The data set covers 15 crystals that contain silicon. For each crystal it gives effective hole mass, effective electron mass and band gap, calculated with PBEsol using SIESTA 5.4.2.

```
crystal	structure	hole mass (mₑ)	electron mass (mₑ)	band gap (eV)
SiGe	P-6m2	0.171	0.31	0.42
Si9Ge	R3m	0.197	0.26	0.43
ZrSi3C4	P3m1	0.434	0.65	0.82
SiGe3Sn2N8	Cm	0.836	0.15	0.84
Ti5Pt5Si2Ge3	R3m	0.698	0.53	0.88
Zn2Cu4SiGeS8	C2	0.576	0.24	1.04
Zr2SiN4	I-42d	1.020	0.58	1.21
Hf2SiN4	I-42d	0.939	0.49	1.38
HfSi2GeO8	I-4m2	1.984	0.37	1.42
TiSi3C4	P-43m	1.056	0.45	1.82
SnSiO4	I4_1md	1.398	0.26	1.89
Si5SnC6	P31m	0.693	0.38	2.29
Mg2Zn2SiGeO8	Imm2	1.166	0.29	2.36
TiSi5N8	F-43m	0.819	1.37	3.17
SiO2	rutile	1.248	0.47	5.20
```

The effective electron mass ranges from 0.15 mₑ for SiGe3Sn2N8 to 1.37 mₑ for TiSi5N8. In this table, band gap and effective electron mass show no clear relation.